For 11 films that contain tellurium, the electron affinity and minimum direct gap given below were calculated with PBEsol, using Quantum ESPRESSO 7.5.

```
crystal            crystal structure                    film  electron affinity (eV)  minimum direct gap (eV)
Zn2TeSe(11-20)                  P3m1                  10.3 Å                   3.716                    1.640
MgCdTeS(11-20)                  P3m1                   8.6 Å                   3.969                    1.872
CdTe(110)                zinc blende                   4.6 Å                   3.368                    1.980
GaInTeS(100)                  Pmn2_1                   6.1 Å                   4.808                    0.458
MgZnHg3Te5(100)                 Imm2                   4.5 Å                   3.704                    1.499
Cd3HgTe4(010)                     Cm                   6.9 Å                   3.788                    1.595
Te5Se(100)                        C2                  17.6 Å                   4.543                    0.565
Be3Te2O(110)                       –  12 Å, O at the surface                   3.947                    0.644
LiSbTe2(11-20)                 P-3m1                   8.5 Å                   4.136                    0.636
SrTe(110)                  rock salt                   7.0 Å                   2.832                    0.959
Cd2Hg3Te3Se2(100)               Imm2                   9.0 Å                   4.365                    0.712
```

- The electron affinity ranges from 2.832 eV for SrTe(110) to 4.808 eV for GaInTeS(100).
- A larger electron affinity tends to accompany a smaller minimum direct gap, though not in every case.
- MgCdTeS(11-20) departs from this tendency: its electron affinity is larger than that of SrTe(110) (3.969 eV against 2.832 eV), yet its minimum direct gap is larger (1.872 eV against 0.959 eV).
- MgCdTeS(11-20) and Be3Te2O(110) have nearly the same electron affinity (3.969 eV and 3.947 eV) but clearly different values of minimum direct gap (1.872 eV and 0.644 eV).